Computed maximum gap near the Fermi level and outward shift of the neighbours for a set of point defects in crystals that contain selenium

The following table contains calculated maximum gap near the Fermi level and outward shift of the neighbours for 16 point defects in crystals that contain selenium. All calculations used r2SCAN and were run in the unnamed plane-wave code.

| crystal | crystal structure | defect | max. gap near the Fermi level (eV) | mean outward shift of neighbours (Å) |
|---|---|---|---|---|
| Sn3Pb3Te4Se2 | P-1 | Se-on-Sn antisite (site 2 of 2), cell of 36 atoms | 0.23 | 0.096 |
| KMo3Se3 | P6_3/m | Mo vacancy, cell of 27 atoms | 0.25 | -0.032 |
| KFeSe2 | C2/c | Fe vacancy, cell of 31 atoms | 0.26 | -0.143 |
| Y4Te4SeS | Imm2 | Y vacancy (next to 1 S and 2 Se), cell of 29 atoms | 0.50 | 0.208 |
| Cd6TeSe5 | P3m1 | Te-on-Se antisite (site 5 of 5), cell of 36 atoms | 0.58 | 0.138 |
| Pt2TeSe3 | – | Pt-on-Te antisite, sheet, cell of 24 atoms | 0.62 | -0.249 |
| Zn3Hg2SeS4 | R3m | Se-on-S antisite (next to 1 Hg and 3 Zn), cell of 30 atoms | 0.71 | 0.087 |
| Ga2CdSe4 | I-4 | Ga vacancy (site 1 of 2), cell of 34 atoms | 0.79 | -0.507 |
| BaLiAgGeSe4 | I-4 | Se-on-Ge antisite, cell of 32 atoms | 1.22 | 0.165 |
| Mg2Zn4Te5Se | P3m1 | Zn-on-Mg antisite (site 1 of 2), cell of 36 atoms | 1.31 | -0.106 |
| Ca3SnSe4 | Pmmm | Ca-on-Sn antisite, cell of 32 atoms | 1.60 | -0.032 |
| TaCu3Se4 | P-43m | Cu vacancy, cell of 31 atoms | 1.76 | 0.018 |
| MgCdSe2 | R3m | Cd-on-Mg antisite, cell of 28 atoms | 1.79 | 0.071 |
| MgCdSeS | Pmm2 | S-on-Se antisite, cell of 32 atoms | 2.18 | -0.088 |
| Be4Se3S | P-43m | S vacancy, cell of 63 atoms | 2.19 | -0.079 |
| NaLuSeS | I4_1md | S-on-Se antisite, cell of 32 atoms | 2.35 | -0.045 |

No clear relation between the outward shift of the neighbours and the maximum gap near the Fermi level is apparent in this table. The outward shift of the neighbours ranges from -0.507 Å for the Ga vacancy in Ga2CdSe4 to 0.208 Å for the Y vacancy in Y4Te4SeS.